Table of lattice parameter a and band gap for crystals of space group P3m1 that contain nitrogen

Listed here are 14 crystals of space group P3m1 that contain nitrogen together with their lattice parameter a and band gap, which were obtained from WC calculations in GPAW. Unlike the other columns, the mean atomic mass comes from the formula alone, not from the calculations.

\begin{tabular}{lrrr}
\hline
crystal & a (Å) & band gap (eV) & mean atomic mass (u) \\
\hline
AlBN2 & 2.85 & 4.05 & 16.45 \\
InSiCN & 3.25 & 1.55 & 42.23 \\
GaInN2 & 3.37 & 0.26 & 53.14 \\
GaBSbN & 3.45 & 0.00 & 54.08 \\
ScInPN & 3.79 & 0.59 & 51.19 \\
AlSiCN & 3.10 & 3.29 & 20.27 \\
ScBN2 & 3.05 & 1.96 & 20.95 \\
GaBPN & 3.20 & 0.39 & 31.38 \\
Ga3P2N & 3.67 & 0.00 & 47.52 \\
AlGa2SbN2 & 3.15 & 0.00 & 52.70 \\
ScInN2 & 3.53 & 1.44 & 46.95 \\
YScGaN3 & 3.23 & 0.76 & 40.93 \\
InAlN2 & 3.31 & 0.93 & 42.45 \\
InBN2 & 3.04 & 0.81 & 38.41 \\
\hline
\end{tabular}

Crystals with a higher mean atomic mass tend to have a smaller band gap. One deviation concerns ScInN2 and GaBPN, where the mean atomic mass is higher for ScInN2 (46.95 u, compared with 31.38 u for GaBPN) but the band gap of ScInN2 (1.44 eV) is larger than that of GaBPN (0.39 eV). On average, crystals that contain gallium (6 of them) show a band gap of 0.24 eV, and the others one of 1.83 eV.